# Exercise: comparing minimum direct gaps across crystals that contain silicon

Let us work through a set of 16 crystals that contain silicon. Their minimum direct gaps were calculated with VASP at the G0W0@PBE level and are listed below. The structures used here were relaxed beforehand with PBE. The mean atomic mass needs no calculation of the electronic structure. The formula is enough to give it.

| crystal | structure | minimum direct gap (eV) | mean atomic mass (u) |
|---|---|---|---|
| SiO2 | I4_1/amd | 9.382 | 20.03 |
| SnSiO4 | C2 | 4.851 | 35.13 |
| SiC3 | P6_3mc | 4.508 | 16.03 |
| Si5Sn | P3m1 | 0.893 | 43.19 |
| ZrHfSiO6 | P3m1 | 3.738 | 43.75 |
| CrSi2 | P6_222 | 0.646 | 36.06 |
| TiSiO4 | P-42_1m | 3.372 | 23.32 |
| SiSn | P3m1 | 0.583 | 73.40 |
| ZrSiC2 | P6_3mc | 1.184 | 35.83 |
| Si6GeSn | R3m | 0.586 | 44.98 |
| Mg2SiGeO6 | R3 | 6.982 | 24.53 |
| SiO2 | P6_322 | 8.610 | 20.03 |
| Rb2SiF6 | Fm-3m | 11.059 | 34.78 |
| SiSn3C4 | P-43m | 2.269 | 54.03 |
| SiGeO4 | I-4m2 | 6.187 | 27.45 |
| Si3SnO8 | P2/m | 4.952 | 27.58 |

The minimum direct gap ranges from 0.583 eV for SiSn up to 11.059 eV for Rb2SiF6. Here the two properties run against each other: where the minimum direct gap is larger, the mean atomic mass is usually lower.

A departure from this is found for Rb2SiF6 and SiC3. Although the minimum direct gap of Rb2SiF6 is larger (11.059 eV versus 4.508 eV), its mean atomic mass is higher (34.78 u versus 16.03 u). If we pick out the 8 crystals that contain oxygen, their mean minimum direct gap is 6.009 eV, compared with 2.716 eV for the remaining ones. A useful pair to look at is SiSn and Si6GeSn. With a minimum direct gap of 0.583 eV and 0.586 eV they are close, yet the mean atomic mass is 73.40 u for SiSn and 44.98 u for Si6GeSn.